**Minimum direct gaps of crystals that contain gallium**

Table of minimum direct gaps, calculated with r2SCAN+rVV10 in VASP, covering 10 crystals that contain gallium. These calculations use geometries relaxed earlier with rev-vdW-DF2. Unlike the other columns, the mean atomic mass follows from the formula alone.

```
crystal            mean atomic mass (u)  minimum direct gap (eV)
GaIn7TeSe7 (P3m1)                 97.12                     0.47
GaB3P2N2 (Cm)                     24.01                     0.64
GaInSe2 (Cm)                      85.62                     0.74
GaInSe2 (P-6m2)                   85.62                     0.85
GaB3As2N2 (Pmm2)                  35.00                     1.19
Ga2Ge2O5 (P-3m1)                  40.52                     1.22
Ga2SeS (P-6m2)                    62.62                     1.50
Al2GaBN4 (P3m1)                   23.82                     1.74
Al2GaBN4 (Pmm2)                   23.82                     2.43
AlGa2B3N6 (R3)                    23.57                     2.68
```

- Range of minimum direct gap: from 0.47 eV for GaIn7TeSe7 up to 2.68 eV for AlGa2B3N6.
- Most crystals with a larger minimum direct gap have a lower mean atomic mass, but the trend is not strict.
- The trend fails for Ga2SeS and GaB3P2N2. Although the minimum direct gap of Ga2SeS is larger (1.50 eV, against 0.64 eV), its mean atomic mass is higher, at 62.62 u against 24.01 u.
- The 3 crystals that contain aluminium have a mean minimum direct gap of 2.28 eV, the others one of 0.94 eV.

Bear in mind that some of these crystals exist only on paper. Calculations like these do not show whether they can be made.